Crystals of space group R-3m: elastic constant C12 and volume per atom

The values of elastic constant C12 and volume per atom in the table come from SevenNet-l3i5+D3(BJ) calculations in SevenNet on 12 crystals of space group R-3m.

```
crystal     C12 (GPa)  volume per atom (Å³)
Li3AgH4         79.74                 8.555
LiScO2          70.87                12.357
Ba2HgB2O6      115.92                14.421
NaN3            16.28                14.473
YAgF4           61.16                15.145
Sr3Nb2O8        44.52                15.876
Ba2SrNb2O8      40.60                17.204
Cs2CdS2O6       39.07                18.049
Bi2S3           28.38                25.125
Bi2Se3          27.79                28.262
Bi2Te2S         25.22                30.357
Bi2Te3          22.36                33.553
```

Of all entries, Ba2HgB2O6 has the highest elastic constant C12, at 115.92 GPa, and NaN3 has the lowest, at 16.28 GPa. Crystals with a larger volume per atom mostly have a lower elastic constant C12. An exception is Cs2CdS2O6, whose volume per atom of 18.049 Å³ is larger than that of NaN3 (14.473 Å³), while its elastic constant C12, 39.07 GPa, is higher than that of NaN3, 16.28 GPa. Calculations of this kind do not show whether all of these crystals can be made, and some of them exist only on paper.